Density, mean nearest-neighbour distance and density of states near the Fermi level for a set of crystals that contain molybdenum

For 13 crystals that contain molybdenum, density, mean nearest-neighbour distance and density of states near the Fermi level were calculated with VASP 6.6.1 at the r2SCAN-L level, and the results are collected below. Mean atomic masses were taken from the formulas, not from the calculations.

```
crystal              mean atomic mass (u)  density (g/cm³)  mean nearest-neighbour distance (Å)  DOS within 0.2 eV of the Fermi level (states/eV per atom)
W3Mo2C5 (P-6m2)                     80.35           12.694                                2.205                                                       0.17
MoP2 (Cmc2_1)                       52.63            5.854                                2.269                                                       0.18
Al5Mo (R32)                         38.48            4.251                                2.706                                                       0.26
HfMoSi2C4 (P3m1)                    47.33            6.386                                1.951                                                       0.30
AlWMo2 (P4_2/mmc)                  100.68           10.905                                2.553                                                       0.46
MoP (P6_3/mmc)                      63.46            7.210                                2.460                                                       0.46
TaWMo4 (Cmmm)                      124.77           12.802                                2.748                                                       0.49
MoAs (P6_3/mmc)                     85.44            8.640                                2.561                                                       0.51
HfMo2 (cubic Laves)                123.46           11.379                                2.827                                                       0.53
Mo3Sn (Pm-3n)                      101.64           10.104                                2.632                                                       0.60
TiTaMo4 (Cmmm)                     102.10           10.484                                2.725                                                       0.60
Ta2NbMo3 (P4/mmm)                  123.78           12.225                                2.794                                                       0.68
Ta2VMo3 (P4/mmm)                   116.78           12.067                                2.739                                                       0.76
```

At 0.76 states/eV per atom, the density of states near the Fermi level of Ta2VMo3 is the highest in the set, while W3Mo2C5 comes lowest with 0.17 states/eV per atom. As a rule, a higher density of states near the Fermi level goes along with a higher mean atomic mass in this table. For Mo3Sn and TaWMo4, things go the other way: Mo3Sn leads in density of states near the Fermi level with 0.60 states/eV per atom against 0.49 states/eV per atom, but its mean atomic mass is lower, at 101.64 u compared with 124.77 u. Taking the 4 crystals that contain tantalum separately, their mean density of states near the Fermi level is 0.63 states/eV per atom, and that of the others 0.39 states/eV per atom.